## Computed values of formation energy and volume per atom for crystals that contain calcium

This table holds calculated formation energy and volume per atom for 10 crystals that contain calcium. I ran the calculations in MACE 0.3.16 at the MACE-MPA-0+D3(BJ) level. No calculation was needed for the mean atomic mass, since the formula fixes it.

```
crystal               structure  formation energy (eV/atom)  mean atomic mass (u)  volume per atom (Å³)
CaLi4N2                I4_1/amd                     −0.6450                    14                12.182
CaBeO4                   P2_1/c                     −1.7271                    19                 9.645
CaTiO3                     Pnma                     −3.3913                    27                11.215
Ca4Ti2SiGeO12            I4/mmm                     −3.0527                    27                10.720
Ca2ZrTiO6                  Amm2                     −3.3284                    32                13.583
CaSbAsO6                   P312                     −2.0844                    37                12.583
CaSnO3         cubic perovskite                     −2.3498                    41                13.224
CaTi2PbO6                P4/mmm                     −2.9139                    44                11.901
SrCaHfSnO6                F-43m                     −3.0006                    52                13.546
CaHfSnPbO6                F-43m                     −2.5705                    64                13.647
```

Crystals with a larger volume per atom mostly have a higher mean atomic mass as well. I note Ca2ZrTiO6 and CaTi2PbO6 as one departure from the rule. The volume per atom of Ca2ZrTiO6 (13.583 Å³) is larger than that of CaTi2PbO6 (11.901 Å³), and still its mean atomic mass, 32 u, is lower than 44 u. A similar volume per atom does not mean a similar mean atomic mass here: Ca2ZrTiO6 (13.583 Å³) and CaHfSnPbO6 (13.647 Å³) have a mean atomic mass of 32 u and 64 u.